Crystals of space group P3m1: computed longitudinal speed of sound, shear modulus and minimum direct gap

The table below covers 14 crystals of space group P3m1. Its columns give the longitudinal speed of sound, shear modulus and minimum direct gap. None of these values was measured. They come from PBEsol calculations in the unnamed code.

```json
[
  {"crystal": "Zn2Hg2SeS3", "longitudinal speed of sound (km/s)": 3.81, "shear modulus (GPa)": 21.5, "minimum direct gap (eV)": 0.190},
  {"crystal": "Cd3Te2Se", "longitudinal speed of sound (km/s)": 3.30, "shear modulus (GPa)": 14.4, "minimum direct gap (eV)": 0.215},
  {"crystal": "Zn3Hg3Se2S4", "longitudinal speed of sound (km/s)": 3.76, "shear modulus (GPa)": 21.2, "minimum direct gap (eV)": 0.218},
  {"crystal": "AlIn3N4", "longitudinal speed of sound (km/s)": 6.06, "shear modulus (GPa)": 61.1, "minimum direct gap (eV)": 0.234},
  {"crystal": "Cd2HgS3", "longitudinal speed of sound (km/s)": 3.80, "shear modulus (GPa)": 17.1, "minimum direct gap (eV)": 0.330},
  {"crystal": "MgCd3Se2S2", "longitudinal speed of sound (km/s)": 4.04, "shear modulus (GPa)": 16.2, "minimum direct gap (eV)": 0.846},
  {"crystal": "Zn6Se5S", "longitudinal speed of sound (km/s)": 4.50, "shear modulus (GPa)": 28.9, "minimum direct gap (eV)": 1.309},
  {"crystal": "TiZnN2", "longitudinal speed of sound (km/s)": 7.20, "shear modulus (GPa)": 58.0, "minimum direct gap (eV)": 1.380},
  {"crystal": "MgZn3Se4", "longitudinal speed of sound (km/s)": 4.35, "shear modulus (GPa)": 23.2, "minimum direct gap (eV)": 1.411},
  {"crystal": "Al5InP6", "longitudinal speed of sound (km/s)": 6.97, "shear modulus (GPa)": 41.4, "minimum direct gap (eV)": 1.627},
  {"crystal": "ScGa5N6", "longitudinal speed of sound (km/s)": 7.11, "shear modulus (GPa)": 79.0, "minimum direct gap (eV)": 2.021},
  {"crystal": "Rb2KNb3O9", "longitudinal speed of sound (km/s)": 5.52, "shear modulus (GPa)": 36.4, "minimum direct gap (eV)": 2.557},
  {"crystal": "MgZrN2", "longitudinal speed of sound (km/s)": 7.42, "shear modulus (GPa)": 65.5, "minimum direct gap (eV)": 2.928},
  {"crystal": "GeC", "longitudinal speed of sound (km/s)": 8.11, "shear modulus (GPa)": 152.3, "minimum direct gap (eV)": 3.141}
]
```

GeC has the highest longitudinal speed of sound in the table, at 8.11 km/s. Cd3Te2Se has the lowest longitudinal speed of sound, at 3.30 km/s. Compare the longitudinal speed of sound with the shear modulus. On the whole, a higher longitudinal speed of sound comes with a higher shear modulus. Take MgCd3Se2S2 and Zn3Hg3Se2S4. The longitudinal speed of sound of MgCd3Se2S2 is higher, 4.04 km/s against 3.76 km/s. But its shear modulus is lower, 16.2 GPa against 21.2 GPa. The mean longitudinal speed of sound is 3.96 km/s for the 6 crystals that contain selenium. It is 6.52 km/s for all the others.